We calculated the density of states near the Fermi level and work function of 11 films with (001) faces with LDA in SIESTA 5.4.2 and list the results below. Before these calculations, the geometries were relaxed with PBEsol.

| crystal | crystal structure | film | DOS within 0.2 eV of the Fermi level (states/eV per atom) | work function (eV) |
|---|---|---|---|---|
| Co2PdPt(001) | – | 9 Å, Pd at the surface | 1.364 | 5.00 |
| Fe2Si(001) | I4/mmm | 13.2 Å | 0.980 | 4.56 |
| ZrSi(001) | Pnma | 7.9 Å | 0.852 | 3.80 |
| MnSe2(001) | Pa-3 | 11.6 Å | 0.806 | 4.96 |
| MnSi(001) | P2_13 | 6.7 Å | 0.666 | 4.41 |
| MgPb(001) | Pmma | 5.3 Å | 0.513 | 3.96 |
| IrSi(001) | Pnma | 9.4 Å | 0.495 | 4.89 |
| CoPdGe2(001) | P2_1 | 9.7 Å | 0.479 | 4.66 |
| NiSi(001) | – | 14 Å, Ni at the surface | 0.395 | 4.48 |
| WMo2Si6(001) | Immm | 19.2 Å | 0.329 | 4.82 |
| CoNi4Si5(001) | – | 14 Å, Co at the surface | 0.307 | 4.55 |

Across the table, the work function varies without evident dependence on the density of states near the Fermi level. No crystal in the table exceeds Co2PdPt(001) in density of states near the Fermi level, at 1.364 states/eV per atom, and none falls below CoNi4Si5(001), at 0.307 states/eV per atom.